FLEUR calculations with PBE gave the density of states near the Fermi level and Fermi velocity of the 10 crystals of space group Pmma tabulated below. All calculations use structures relaxed earlier with PBEsol. The mean atomic mass is taken from the formula, not from any calculation.

| crystal | DOS within 0.2 eV of the Fermi level (states/eV per atom) | mean Fermi velocity (×10⁵ m/s) | mean atomic mass (u) |
|---|---|---|---|
| TiCu | 1.16 | 2.6 | 55.7 |
| CoPt | 1.02 | 3.2 | 127.0 |
| TiPt | 0.98 | 3.4 | 121.5 |
| TiAu | 0.93 | 3.2 | 122.4 |
| AgMo | 0.82 | 3.9 | 101.9 |
| PtMo | 0.71 | 3.8 | 145.5 |
| IrMo | 0.67 | 5.8 | 144.1 |
| IrW | 0.61 | 5.9 | 188.0 |
| CuW | 0.60 | 4.6 | 123.7 |
| ZnCu | 0.25 | 11.6 | 64.5 |

A higher Fermi velocity tends to go with a lower density of states near the Fermi level. TiPt is an exception: its Fermi velocity is higher than that of TiAu (3.4 ×10⁵ m/s against 3.2 ×10⁵ m/s), yet its density of states near the Fermi level is higher (0.98 states/eV per atom against 0.93 states/eV per atom). The density of states near the Fermi level averages 1.02 states/eV per atom among the 3 crystals that contain titanium and 0.67 states/eV per atom among the others.